Each row holds one of 13 crystals that contain carbon, with its volume per atom and Young's modulus as calculated by r2SCAN in the unnamed code.

| crystal | structure | volume per atom (Å³) | Young's modulus (GPa) |
|---|---|---|---|
| Zr4Al2CN | P-3m1 | 16.9 | 238.8 |
| SnC | zinc blende | 16.1 | 226.2 |
| Hf2Nb4C3 | C2/m | 14.8 | 281.3 |
| Ge5C3 | P-43m | 14.4 | 257.7 |
| TaC | zinc blende | 13.9 | 241.2 |
| Ti3Al2WC2 | P3m1 | 13.6 | 310.2 |
| Ta3WC2 | P3m1 | 13.4 | 389.6 |
| NbWC | Pmn2_1 | 13.1 | 402.5 |
| ZrTiC2 | I4_1/amd | 11.7 | 414.4 |
| TaNb2C3 | R32 | 11.6 | 293.3 |
| SiC | zinc blende | 10.3 | 469.6 |
| TiAlC2 | P4/mmm | 10.0 | 304.4 |
| LuB2C2 | P4/mbm | 9.7 | 318.7 |

The volume per atom and the Young's modulus tend to move in opposite directions: a larger volume per atom usually comes with a lower Young's modulus. NbWC breaks the pattern relative to TiAlC2. Its volume per atom is larger (13.1 Å³ against 10.0 Å³), while its Young's modulus is higher (402.5 GPa against 304.4 GPa). SnC shows the lowest Young's modulus (226.2 GPa), while SiC shows the highest (469.6 GPa).